## Crystals that contain cadmium: Young's modulus and mean nearest-neighbour distance

What follows are calculated Young's modulus and mean nearest-neighbour distance for 15 crystals that contain cadmium. I did the calculations in LAMMPS 22 Jul 2025 at the Stillinger-Weber level.

```
crystal       structure  Young's modulus (GPa)  mean nearest-neighbour distance (Å)
Cd4HgSe5           Imm2                     72                                 2.62
ZnCd5Te3Se3          Cm                     65                                 2.63
Zn2Cd3Se3S2          Cm                     89                                 2.45
Cd8TeSe4S3         P3m1                     82                                 2.58
Cd5Te3SeS            Pm                     62                                 2.66
Cd3Hg3Te5Se          Cm                     47                                 2.75
Zn3Cd4HgTe8          C2                     51                                 2.70
ZnCd3TeSe2S          Cm                     77                                 2.52
Cd4HgTe4Se         Imm2                     51                                 2.73
Zn2Cd3SeS4          R3m                     96                                 2.45
ZnCd4Te5             Cm                     52                                 2.74
ZnCd2HgSe2S2       Aem2                     81                                 2.48
ZnCdTe2           I-42d                     53                                 2.69
Zn5CdSeS5          P3m1                     84                                 2.36
ZnCd4Te3S2          R3m                     63                                 2.61
```

Zn2Cd3SeS4 comes out on top in Young's modulus at 96 GPa, while Cd3Hg3Te5Se sits at the bottom with 47 GPa. I see a general trend: a higher Young's modulus usually comes with a smaller mean nearest-neighbour distance. One case that goes against this is Zn2Cd3SeS4 and Zn5CdSeS5: Zn2Cd3SeS4 has the higher Young's modulus of the two (96 GPa against 84 GPa), yet its mean nearest-neighbour distance of 2.45 Å is larger than the 2.36 Å of Zn5CdSeS5. Among the 10 crystals that contain tellurium, the mean Young's modulus is 60 GPa, compared with 84 GPa for the remaining ones.